Listed below are 12 crystals that contain aluminium. For each, the density, Poisson's ratio and bulk modulus were calculated with SevenNet-0, using SevenNet.

```
crystal        structure  density (g/cm³)  Poisson's ratio  bulk modulus (GPa)
Sc2Al2GaP5          Imm2             2.67           0.3932                  73
ScAlGaInS6            R3             3.72           0.3523                  77
Al3GaIn2P5N         P31m             3.73           0.3319                  80
Al3In3Sb2As3P       P31m             4.56           0.3372                  53
Al2GaInSiO8           Cm             4.68           0.3047                 155
Ti3Al8W             Amm2             4.77           0.4341                 105
Al3InSn2O8            Cm             4.80           0.2996                  65
AlGaInN3            I4mm             6.22           0.3107                 165
LuAlO3               R3m             7.26           0.3060                 184
Nb6AlSb           F4_132             8.03           0.3457                 181
Zr3Hf4Al           P-6m2             9.59           0.4379                  99
Al2RhIr           P4/mmm            10.61           0.4122                 218
```

The density mostly rises with the bulk modulus. Crystals with a higher bulk modulus usually show a higher density. Al3GaIn2P5N and Al3InSn2O8 go against this tendency. Al3GaIn2P5N has the higher bulk modulus of the two (80 GPa against 65 GPa). Yet its density is lower (3.73 g/cm³ against 4.80 g/cm³). Among the crystals, 3 contain phosphorus. Their mean density is 3.65 g/cm³, against 6.63 g/cm³ for the rest.